## The volume per atom, formation energy and density of crystals that contain silicon

Calculations with PBEsol in VASP provide the volume per atom, formation energy and density of 15 crystals that contain silicon, which are set out in the table below. It should be kept in mind that the mean atomic mass is determined by the formula and is not an outcome of the calculations.

```
crystal              volume per atom (Å³)  formation energy (eV/atom)  density (g/cm³)  mean atomic mass (u)
Ni4RuSi10 (R-3m)                   13.362                       -0.44            5.109                 41.11
V5CrSi2 (P-4m2)                    12.295                       -0.52            6.126                 45.36
Si4GeSnC2 (I-4)                    15.759                        0.22            4.316                 40.96
Si5Sn (R32)                        17.340                        0.35            4.136                 43.19
Ta3Nb2Si2C3 (Imm2)                 13.215                       -0.16           10.314                 82.09
Ti3MoSi2Ge2 (Pmm2)                 15.050                       -0.46            6.082                 55.12
TiW2MoSi8 (Cmmm)                   13.456                       -0.52            7.571                 61.35
NiPdRuSi6 (Imm2)                   14.440                       -0.41            5.554                 48.30
Co2Ru2Si3Ge (Pm)                   12.656                       -0.51            7.821                 59.61
Nb4Zn3Al6Si3 (Pmm2)                14.997                       -0.37            5.633                 50.87
Ta3Nb2Si3C2 (Imm2)                 14.312                       -0.21            9.710                 83.69
Si9C (Imm2)                        17.700                        0.10            2.484                 26.48
CoIrRu2Si8 (R3m)                   14.296                       -0.44            6.562                 56.50
Ni4Pt3SiGe3 (P3m1)                 13.934                       -0.35           11.549                 96.91
SiGe2 (I4_1/amd)                   21.722                        0.01            4.417                 57.78
```

Of all the crystals listed, SiGe2 shows the largest volume per atom (21.722 Å³), while the smallest volume per atom belongs to V5CrSi2 (12.295 Å³). Looking across the table, the density is mostly lower where the volume per atom is larger, even if this does not hold for every pair of crystals. An exception can be seen in Ni4Pt3SiGe3 compared with V5CrSi2, since Ni4Pt3SiGe3 has a larger volume per atom (13.934 Å³ as opposed to 12.295 Å³) but a higher density (11.549 g/cm³ as opposed to 6.126 g/cm³). Although Ni4Pt3SiGe3 has the larger volume per atom, it is the denser of the two, because its atoms are heavier on average, with a mean atomic mass of 96.91 u against 45.36 u for V5CrSi2.